Each row of the table belongs to one of 9 films with (001) faces and shows its work function and density of states near the Fermi level, as SIESTA 5.4.2 calculates them with vdW-DF-C09. PBEsol provides the relaxed crystal structures that these calculations start from.

| crystal | crystal structure | film | work function (eV) | DOS within 0.2 eV of the Fermi level (states/eV per atom) |
|---|---|---|---|---|
| Fe(001) | fcc | 3.4 Å | 4.657 | 0.9 |
| NbB(001) | Cmcm | 9.5 Å | 3.393 | 0.3 |
| TiN(001) | rock salt | 14.7 Å | 2.883 | 0.4 |
| RuO2(001) | rutile | 7.7 Å | 4.322 | 0.5 |
| HfGa2(001) | I4_1/amd | 18.9 Å | 3.859 | 0.3 |
| NbS2(001) | rutile | 6.6 Å | 5.031 | 0.6 |
| Ir(001) | fcc | 15.3 Å | 5.239 | 1.0 |
| Pt2SiGe(001) | – | 11 Å, Si at the surface | 4.686 | 0.4 |
| Ti2FeS4(001) | C2/m | 15.2 Å | 4.979 | 0.5 |

When we move to crystals whose density of states near the Fermi level is higher, the work function mostly becomes larger too. The tendency does not hold for Fe(001) and Ti2FeS4(001). Although Fe(001) has a higher density of states near the Fermi level (0.9 states/eV per atom against 0.5 states/eV per atom), its work function is smaller than that of Ti2FeS4(001) (4.657 eV against 4.979 eV).

The comparison of TiN(001) with HfGa2(001) shows the same kind of departure. With 0.4 states/eV per atom against 0.3 states/eV per atom, TiN(001) has the higher density of states near the Fermi level, but its work function of 2.883 eV is smaller than that of HfGa2(001), which is 3.859 eV. The smallest work function belongs to TiN(001) (2.883 eV), the largest work function to Ir(001) (5.239 eV).